For 6 sheets that contain molybdenum, the table gives the electron affinity and minimum direct gap that SIESTA yields at the vdW-DF-C09 level.

| crystal | form | electron affinity (eV) | minimum direct gap (eV) |
|---|---|---|---|
| MoTe2 | single layer | 3.9 | 1.12 |
| WMoSe4 | single layer | 3.9 | 1.57 |
| MoSe2 | 2 layers | 4.1 | 1.50 |
| ZnMoO4 | single layer | 4.8 | 3.05 |
| MoSnO5 | single layer | 5.8 | 2.70 |
| MoO3 | 2 layers | 6.9 | 2.36 |

Crystals with a larger electron affinity mostly have a larger minimum direct gap as well. One exception involves MoO3 and ZnMoO4. The electron affinity of MoO3 is larger (6.9 eV against 4.8 eV), but its minimum direct gap is smaller (2.36 eV against 3.05 eV). The mean electron affinity reaches 5.8 eV among the 3 crystals that contain oxygen and 4.0 eV among the rest.